## Values of density, bulk modulus and formation energy for crystals of four elements

The table below holds the density, bulk modulus and formation energy of 17 crystals of four elements. All values were calculated with PBE+D3(BJ) in VASP.

| crystal | structure | density (g/cm³) | bulk modulus (GPa) | formation energy (eV/atom) |
|---|---|---|---|---|
| Ga4TeSeS2 | P3m1 | 4.72 | 32 | -0.5268 |
| Cu2WSe2S2 | Fmm2 | 5.85 | 32 | -0.3431 |
| Sc2Te2ICl | P3m1 | 4.75 | 25 | -1.4659 |
| ScAsTe2Se | R3m | 5.90 | 52 | -0.7269 |
| Sb2AsPO8 | Pm | 4.63 | 38 | -1.6142 |
| TiPtSe3S | P3m1 | 7.03 | 50 | -0.7839 |
| BiAsTe2Se | R3m | 7.23 | 42 | -0.1641 |
| GaSbI3Cl3 | P3 | 4.27 | 11 | -0.8551 |
| AlPTe2S2 | C2 | 3.67 | 14 | -0.2684 |
| Ge2SnSe3S3 | P31m | 5.01 | 38 | -0.2849 |
| SnBi2Sb2Te7 | P-3m1 | 7.18 | 41 | -0.2019 |
| Al4TeSe2S | P3m1 | 3.52 | 30 | -0.5861 |
| Ti2BrN2Cl | Pmm2 | 3.83 | 47 | -1.5694 |
| Zr2BrN2Cl | Pmm2 | 4.40 | 41 | -1.8349 |
| WMoSe3S | Cm | 7.89 | 58 | -0.7047 |
| ReMoTe2S2 | P3m1 | 8.32 | 58 | -0.3432 |
| AlInAg2Cl8 | P-1 | 3.72 | 20 | -1.0819 |

Although the density of Cu2WSe2S2 (5.85 g/cm³) is close to that of ScAsTe2Se (5.90 g/cm³), their bulk modulus differs clearly: 32 GPa against 52 GPa. As a tendency, crystals whose density is higher also have a higher bulk modulus.

An exception is Cu2WSe2S2: its density is higher than that of Ti2BrN2Cl (5.85 g/cm³ against 3.83 g/cm³), yet its bulk modulus is lower (32 GPa against 47 GPa). The mean bulk modulus is 21 GPa for the 3 crystals that contain aluminium and 40 GPa for all others.